### Density and volume per atom of crystals that contain magnesium

I ran PET-OMat-S calculations in UPET for 8 crystals that contain magnesium, and the table collects the resulting density and volume per atom. Keep in mind that the average atomic mass is simply worked out from the formula and involves no calculation of the crystal.

| crystal | structure | density (g/cm³) | mean atomic mass (u) | volume per atom (Å³) |
|---|---|---|---|---|
| Mg2Pb3Se2S3 | R3m | 6.307 | 92.4 | 24.337 |
| Sr2MgNb2PbO9 | P-3m1 | 6.065 | 49.1 | 13.444 |
| MgCdCo4O6 | P3m1 | 4.973 | 39.0 | 13.035 |
| MgZnCd2Se4 | P1 | 4.756 | 78.8 | 27.511 |
| Mg2GeSnO6 | Cm | 4.556 | 33.6 | 12.246 |
| BaMg2Sb2 | P-3m1 | 4.305 | 85.9 | 33.131 |
| CaMgHN | I-4m2 | 2.438 | 19.8 | 13.517 |
| MgS | P6_3mc | 2.026 | 28.2 | 23.099 |

In most cases, a crystal whose density is higher also has a mean atomic mass that is higher. An example that does not fit is MgCdCo4O6 against BaMg2Sb2: 4.973 g/cm³ against 4.305 g/cm³ in density, but 39.0 u against 85.9 u in mean atomic mass, so the mean atomic mass of MgCdCo4O6 is lower. Heavier atoms do not make BaMg2Sb2 denser here, because they take up more room than those of MgCdCo4O6: 33.131 Å³ per atom against 13.035 Å³. Density is mean atomic mass over volume per atom, and in this case the larger volume wins out.

Keep in mind that these results say nothing about whether each crystal can be made. Some of them exist only on paper.